We report the longitudinal speed of sound, minimum direct gap and bulk modulus of 9 crystals of space group P3m1. All values were obtained from r2SCAN calculations performed with GPAW 26.7.0.

\begin{tabular}{lrrr}
\hline
crystal & longitudinal speed of sound (km/s) & minimum direct gap (eV) & bulk modulus (GPa) \\
\hline
NaLi5Sb2 & 4.4 & 1.903 & 27.57 \\
ZnCdHgSe3 & 3.5 & 0.426 & 53.82 \\
Zn2Cd2SeS3 & 4.4 & 1.213 & 63.59 \\
Al3Ga3As5P & 5.7 & 1.532 & 77.79 \\
Si5Sn & 7.0 & 0.700 & 82.34 \\
MgSnPbTe3 & 3.5 & 0.840 & 45.40 \\
Cd4TeSeS2 & 3.7 & 0.408 & 52.10 \\
HgCdSe2 & 3.2 & 0.168 & 50.71 \\
Ga5BAs6 & 5.3 & 0.194 & 80.00 \\
\hline
\end{tabular}

A higher bulk modulus is, for the most part, accompanied by a higher longitudinal speed of sound. One departure from the trend concerns ZnCdHgSe3 and NaLi5Sb2: the bulk modulus of ZnCdHgSe3 is higher (53.82 GPa versus 27.57 GPa), yet its longitudinal speed of sound (3.5 km/s) is lower than that of NaLi5Sb2 (4.4 km/s). The bulk modulus ranges from 27.57 GPa for NaLi5Sb2 to 82.34 GPa for Si5Sn.